**Maximum atomic spin moment and density of states near the Fermi level computed for point defects in crystals that contain platinum**

The table lists 7 point defects in crystals that contain platinum with their maximum atomic spin moment and density of states near the Fermi level. Every value comes from my r2SCAN+rVV10 calculations in the unnamed code. The atomic positions and cells were taken from a prior r2SCAN relaxation.

| crystal | crystal structure | defect | max. spin moment of an atom (μB) | DOS within 0.4 eV of the Fermi level (states/eV per atom) |
|---|---|---|---|---|
| MnPt8 | I4/mmm | Pt vacancy (next to 1 Mn and 11 Pt), cell of 26 atoms | 4.15 | 1.079 |
| NiPt3 | Cu3Au type | Mn-doped, cell of 32 atoms | 3.97 | 1.111 |
| Pt2WMo | Pmm2 | Mn-doped, cell of 32 atoms | 3.80 | 0.568 |
| Ni3Pt | Cu3Au type | Fe-doped, cell of 32 atoms | 3.28 | 1.065 |
| Fe7Pt | Im-3m | Fe vacancy (next to 6 Fe and 2 Pt), cell of 31 atoms | 3.03 | 0.542 |
| AlCu3Pt4 | I4/mmm | Co-doped, cell of 32 atoms | 2.00 | 0.405 |
| Ni4PdPt2 | R3m | 25% Al | 1.03 | 0.742 |

Of all the crystals here, Mn-doped NiPt3 has the highest density of states near the Fermi level, 1.111 states/eV per atom, and Co-doped AlCu3Pt4 the lowest density of states near the Fermi level, 0.405 states/eV per atom. I see a general trend: a larger maximum atomic spin moment usually comes with a higher density of states near the Fermi level. The Fe vacancy in Fe7Pt and Ni4PdPt2 with 25% Al don't fit the trend. Although the Fe vacancy in Fe7Pt has the larger maximum atomic spin moment (3.03 μB versus 1.03 μB), its density of states near the Fermi level is lower: 0.542 states/eV per atom against 0.742 states/eV per atom.